For 18 crystals that contain selenium, minimum direct gaps were calculated with r2SCAN+D3(BJ) using VASP 6.6.1. The results are given below. Structures used here come from an earlier relaxation with PBE+D3(BJ). Mean atomic mass is given for reference and is fixed by the formula of each crystal.

| crystal | structure | minimum direct gap (eV) | mean atomic mass (u) |
|---|---|---|---|
| Bi2TeSe2 | R-3m | 0.81 | 140.70 |
| Bi2Se3 | R-3m | 0.40 | 130.97 |
| SbSeI | Pnma | 1.65 | 109.21 |
| Bi2Sb2Se3S3 | R3m | 0.51 | 99.46 |
| Sb2Se3 | Pnma | 1.02 | 96.09 |
| SnSe2 | CdI2 type | 1.20 | 92.22 |
| Ga3Te2Se | Cm | 0.98 | 90.56 |
| Ga2TeSe | P-6m2 | 0.53 | 86.50 |
| Sb4Se3S3 | Pmn2_1 | 1.11 | 82.01 |
| Sb4Se3S3 | Pmc2_1 | 1.14 | 82.01 |
| Ga4TeSe3 | P3m1 | 0.86 | 80.43 |
| SnSeS | P1 | 1.24 | 76.58 |
| SnSeS | C2/m | 1.30 | 76.58 |
| SnSeS | P2_1/m | 1.17 | 76.58 |
| GaSe | P6_3mc | 1.27 | 74.35 |
| GaSe | P6_3/mmc | 1.30 | 74.35 |
| ZnSe | wurtzite | 1.95 | 72.18 |
| Ga3InSeS3 | P3m1 | 1.56 | 62.39 |

The largest minimum direct gap in the table belongs to ZnSe (1.95 eV), the smallest to Bi2Se3 (0.40 eV). A higher mean atomic mass mostly goes with a smaller minimum direct gap in this table. SbSeI and Ga4TeSe3 do not follow this tendency. SbSeI has the higher mean atomic mass (109.21 u against 80.43 u), but its minimum direct gap is larger (1.65 eV against 0.86 eV). Averaged over the 3 entries that contain bismuth, the minimum direct gap is 0.57 eV, compared with 1.22 eV for the rest.